We consider 9 crystals of space group I4/mmm that contain sulfur. Their formation energy, density and volume per atom were calculated at the PET-MAD-S 1.6 level with UPET 0.3.1 and are listed in the table.

```
crystal	formation energy (eV/atom)	density (g/cm³)	volume per atom (Å³)
Ba3Sc2S6	-2.39	3.8	27.8
BaCu2S2	-1.15	5.7	19.0
Pb5Te3S2	-0.55	7.7	31.9
Pb8Te4SeS3	-0.54	7.7	31.5
Zn2SnS3	-0.53	5.0	19.0
Cd3Te2S	-0.49	6.7	25.9
ZnBe3Se2S2	-0.45	4.4	14.9
Sn5Te3S2	-0.29	5.8	29.6
Ge5Te3S2	-0.02	5.5	24.3
```

Among these crystals, Pb5Te3S2 has the largest volume per atom, 31.9 Å³, and ZnBe3Se2S2 the smallest, 14.9 Å³. As a rule, though not without exceptions, the crystals with the higher densities also show the larger volumes per atom. Compared with Ba3Sc2S6, BaCu2S2 has a higher density (5.7 g/cm³ versus 3.8 g/cm³) but a volume per atom that is smaller (19.0 Å³ versus 27.8 Å³), contrary to the general tendency. Density follows directly from two quantities, the mean atomic mass and the volume per atom, as their ratio. If the mass is given in u and the volume in Å³, a factor of 1.6605 converts the result to g/cm³. Although the density of BaCu2S2 (5.7 g/cm³) is close to that of Sn5Te3S2 (5.8 g/cm³), their volumes per atom differ clearly, at 19.0 Å³ and 29.6 Å³.